## Calculated phonon-limited resistivity at 300 K, lattice parameter a and electron mean free path at 300 K of crystals of space group I4/mmm that contain nitrogen

For 10 crystals of space group I4/mmm that contain nitrogen we ran PBEsol calculations in the unnamed code. The table shows the resulting phonon-limited resistivity at 300 K, lattice parameter a and electron mean free path at 300 K.

```
crystal  resistivity from phonons at 300 K (μΩ cm)   a (Å)  electron mean free path at 300 K (nm)
Zr4CN3                                          13  4.5803                                   7.52
Zr2HfN3                                         13  3.2064                                   5.94
Ti4CN2                                          33  4.2050                                   3.32
Ti3C2N                                          14  3.0142                                   8.99
Ti2VCN2                                         24  2.9429                                   3.78
Zr4CN2                                          33  4.5694                                   3.81
ZrTi3N4                                         18  4.3187                                   3.65
Hf3C2N                                          12  3.2331                                  11.79
HfTi2N3                                         24  3.0602                                   3.63
Nb4CN2                                          34  4.3882                                   3.60
```

Among these crystals, Nb4CN2 has the highest phonon-limited resistivity at 300 K (34 μΩ cm) and Hf3C2N the lowest (12 μΩ cm). If you compare pairs of crystals, the one with the longer electron mean free path at 300 K mostly has the lower phonon-limited resistivity at 300 K.

Compare Zr4CN2 with ZrTi3N4: Zr4CN2 has a longer electron mean free path at 300 K (3.81 nm versus 3.65 nm), and still its phonon-limited resistivity at 300 K of 33 μΩ cm is higher than the 18 μΩ cm of ZrTi3N4. HfTi2N3 and Nb4CN2 almost match in electron mean free path at 300 K, at 3.63 nm and 3.60 nm, but differ clearly in phonon-limited resistivity at 300 K, at 24 μΩ cm and 34 μΩ cm. The 3 crystals that contain hafnium have a mean phonon-limited resistivity at 300 K of 16 μΩ cm. For the others the mean is 24 μΩ cm.